We look at 8 crystals of space group P6_422 in this table. The band gap and mean nearest-neighbour distance were calculated with PBE, using VASP. Unlike the other columns, the mean atomic mass depends only on the formula.

```
crystal  mean atomic mass (u)  band gap (eV)  mean nearest-neighbour distance (Å)
ZnO                        41          0.270                               2.0347
ZnTe                       96          0.270                               2.7164
HfO2                       70          4.472                               1.9501
CdTe                      120          0.000                               2.8984
ZnSe                       72          0.487                               2.5232
TiO2                       27          3.281                               1.8236
MoPb2                     170          0.000                               2.9928
ZnS                        49          1.407                               2.3965
```

Compare the mean nearest-neighbour distance with the band gap. On the whole, a larger mean nearest-neighbour distance comes with a smaller band gap. Compare ZnSe with ZnO. The mean nearest-neighbour distance is 2.5232 Å for ZnSe and 2.0347 Å for ZnO. By the tendency, you would expect the opposite of what we find: the band gap of ZnSe is larger, 0.487 eV against 0.270 eV. The 3 crystals that contain oxygen have a mean band gap of 2.674 eV. For the others the mean is 0.433 eV.